### Point defects in crystals that contain palladium: distance to the site's neighbours and change in volume per atom

For this table we took 11 point defects in crystals that contain palladium and ran PET-OMAD-S calculations in UPET to get their distance to the site's neighbours and change in volume per atom.

| crystal | crystal structure | defect | mean distance to neighbours (Å) | change in volume (%) |
|---|---|---|---|---|
| SrPd2 | cubic Laves | 25% Ba | 3.290 | 1.5 |
| PdP2 | Pa-3 | 12.5% Ag | 2.473 | 1.4 |
| NiPdSi | P-62m | 16.7% Ge | 2.517 | 1.2 |
| HfPd2 | I4/mmm | 11.1% Y, +2.4% biaxial strain in the (001) plane | 2.891 | 0.7 |
| CuPd2Sn | Pmmm | 6.25% Au | 2.823 | 0.6 |
| Pd | fcc | 6.25% Ta | 2.720 | 0.6 |
| CuPdP | P-62m | 16.7% S | 2.522 | 0.5 |
| V3Pd | Pm-3n | Au-doped, cell of 32 atoms | 2.679 | 0.5 |
| PdIrSi2 | Pmn2_1 | 12.5% Zn | 2.633 | 0.1 |
| AgAu2Pd | P2/m | 12.5% Mg | 2.827 | -0.2 |
| BaPd2AsP | P4/mmm | 12.5% S | 2.546 | -0.2 |

The distances to the site's neighbours and changes in volume per atom in the table did not line up in any clear way. NiPdSi with 16.7% Ge and CuPdP with 16.7% S had nearly the same distance to the site's neighbours, 2.517 Å and 2.522 Å, but clearly different changes in volume per atom, 1.2 % and 0.5 %.